Crystals of two elements and their computed minimum direct gaps

The minimum direct gaps shown in the table for 8 crystals of two elements are not measured but computed, using PBE as implemented in GPAW. It should be kept in mind that the geometries come from a prior relaxation with r2SCAN+D3(BJ). The mean atomic mass requires no calculation of the crystal at all, since it follows from the formula.

| crystal | mean atomic mass (u) | minimum direct gap (eV) |
|---|---|---|
| HfS2 (CdI2 type) | 80.9 | 1.86 |
| HfS2 (P6_3mc) | 80.9 | 1.85 |
| WS2 (R3m) | 82.7 | 1.84 |
| TiBr4 (C2/c) | 73.5 | 1.75 |
| SnS2 (P6_3mc) | 60.9 | 1.61 |
| RuS2 (Pnnm) | 55.1 | 1.60 |
| ZrS2 (P6_3mc) | 51.8 | 1.38 |
| RuS2 (Pa-3) | 55.1 | 0.92 |

If we order the crystals by minimum direct gap, we see that those with a larger minimum direct gap mostly also have a higher mean atomic mass, though not in every case. A counterexample is provided by HfS2 (CdI2 type), whose minimum direct gap of 1.86 eV is larger than the 1.84 eV of WS2, while its mean atomic mass (80.9 u) is nevertheless lower than the 82.7 u of WS2.